## Point defects in crystals that contain sulfur compared by distance to the site's neighbours and substitution energy

Given: the distance to the site's neighbours and substitution energy of 6 point defects in crystals that contain sulfur, as calculated with PET-OMat-S in UPET 0.3.1.

```
crystal     crystal structure                                                                defect  mean distance to neighbours (Å)  substitution energy (eV)
ZrSiS                  P4/nmm                                            Zn-doped, cell of 24 atoms                             2.69                     0.931
Cd4Se3S                 P-43m                                            As-doped, cell of 32 atoms                             2.60                     1.751
Ag3SBr                     R3                                            As-doped, cell of 35 atoms                             2.60                     1.109
Ti2SeS                   Pmm2   Br-doped, +1.2% biaxial strain in the (010) plane, cell of 32 atoms                             2.59                     2.268
CdHgS2                   P3m1                                            As-doped, cell of 36 atoms                             2.58                     1.224
Mg2Zn2SeS3               P3m1  Sb-doped, +1.6% biaxial strain in the (0001) plane, cell of 32 atoms                             2.57                     2.409
```

As a tendency, the distance to the site's neighbours is smaller where the substitution energy is higher. As-doped Cd4Se3S breaks this tendency: its substitution energy is higher than that of As-doped CdHgS2 (1.751 eV against 1.224 eV), yet its distance to the site's neighbours is larger (2.60 Å against 2.58 Å).

Those that contain selenium, 3 in all, average 2.143 eV in substitution energy. The remaining crystals average 1.088 eV. The substitution energy ranges from 0.931 eV for Zn-doped ZrSiS to 2.409 eV for Sb-doped Mg2Zn2SeS3.

The defects are neutral, and their energies are for atoms exchanged with the pure elements.